Computed Young's modulus, transverse speed of sound and mean nearest-neighbour distance in crystals that contain zinc

This table summarizes calculated values of Young's modulus, transverse speed of sound and mean nearest-neighbour distance for 10 crystals that contain zinc. Each value comes from SevenNet-0+D3(BJ), as implemented in SevenNet.

```
crystal,Young's modulus (GPa),transverse speed of sound (km/s),mean nearest-neighbour distance (Å)
ZnAlGaSiAs4 (I-4),64.8,2.3,2.404
Zn3CdO4 (Cm),84.0,2.3,2.013
Mg2ZnCd2HgO6 (Cm),68.2,2.0,2.039
ZnIn2Se4 (Aem2),39.4,1.7,2.536
ZnSe (zinc blende),60.5,2.1,2.453
ZnSe (P6_3mc),60.4,2.1,2.453
ZnO (wurtzite),101.4,2.6,1.989
ZnO (P4_2/mnm),79.1,2.3,1.957
Mg3ZnCd2Se6 (P1),41.0,1.8,2.538
LaZnPO (P4/nmm),98.1,2.5,2.426
```

In terms of Young's modulus, the table spans from ZnIn2Se4, at 39.4 GPa, up to ZnO (wurtzite), at 101.4 GPa. On the whole, the Young's modulus is higher where the transverse speed of sound is higher, although the trend is not strict. Among the departures from this tendency is ZnSe (zinc blende). Its transverse speed of sound of 2.1 km/s exceeds the 2.0 km/s of Mg2ZnCd2HgO6, whereas its Young's modulus (60.5 GPa) is lower than the 68.2 GPa found for Mg2ZnCd2HgO6. The 5 crystals that contain oxygen have a mean Young's modulus of 86.2 GPa, compared with 53.2 GPa for the rest.